### Table of formation energy, volume per atom and density: crystals of space group R32 that contain oxygen

I computed the formation energy, volume per atom and density for 11 crystals of space group R32 that contain oxygen with PBEsol, using VASP, and collect the results in the following table. I did not calculate the mean atomic mass. It is fixed by the chemical formula alone.

```
crystal,formation energy (eV/atom),mean atomic mass (u),volume per atom (Å³),density (g/cm³)
SrSc2B2O7,-3.0250,25.93,16.4,2.6
ScInB2O6,-2.6230,27.74,10.2,4.5
ZnSiO3,-2.1759,28.29,8.9,5.3
Al2GaInO6,-2.3976,33.45,9.9,5.6
ZnGeO3,-1.6264,37.20,9.9,6.3
TiAl2BiO6,-2.4393,40.68,10.1,6.7
Ga3InO6,-1.8363,42.00,10.5,6.6
LaYGa2O6,-2.7888,46.33,11.3,6.8
ZnSnO3,-1.6089,46.42,11.4,6.7
SrHfGa2O6,-2.4952,50.16,11.0,7.6
ScBiO3,-2.3767,60.39,13.9,7.2
```

The density is highest for SrHfGa2O6, with 7.6 g/cm³, and lowest for SrSc2B2O7, with 2.6 g/cm³. In most cases, the crystal with the higher density also has the higher mean atomic mass. I note an exception in TiAl2BiO6 and Ga3InO6: TiAl2BiO6 has the higher density (6.7 g/cm³, against 6.6 g/cm³ for Ga3InO6), while its mean atomic mass of 40.68 u is lower than the 42.00 u of Ga3InO6. Down the group, the density grows at every step: ZnSiO3 5.3 g/cm³, ZnGeO3 6.3 g/cm³, ZnSnO3 6.7 g/cm³. Averaged over the 3 crystals that contain scandium, the density is 4.8 g/cm³. The remaining crystals average 6.5 g/cm³.